Maximum zone-centre phonon frequency without LO shift and elastic constant C44 of crystals with the zinc-blende structure

The table below lists the maximum zone-centre phonon frequency without LO shift and elastic constant C44 of 10 crystals with the zinc-blende structure, all calculated with SevenNet-l3i5 in SevenNet.

| crystal | max. phonon at Γ, no LO shift (cm⁻¹) | C44 (GPa) |
|---|---|---|
| CdSe | 161.52 | 19.6 |
| InSb | 153.57 | 14.6 |
| GaP | 289.78 | 49.1 |
| ZnS | 249.22 | 42.0 |
| InN | 430.13 | 68.4 |
| BP | 600.37 | 68.6 |
| BAs | 534.21 | 68.2 |
| AlAs | 317.99 | 40.6 |
| ZnTe | 168.62 | 28.4 |
| ZnSe | 185.92 | 30.1 |

Where the elastic constant C44 is higher, the maximum zone-centre phonon frequency without LO shift is usually higher too. GaP and AlAs do not fit the pattern. The elastic constant C44 of GaP, 49.1 GPa, is higher than that of AlAs, 40.6 GPa, but its maximum zone-centre phonon frequency without LO shift is lower: 289.78 cm⁻¹ versus 317.99 cm⁻¹. InSb has the lowest elastic constant C44 in the set, 14.6 GPa, while that of BP is the highest, at 68.6 GPa.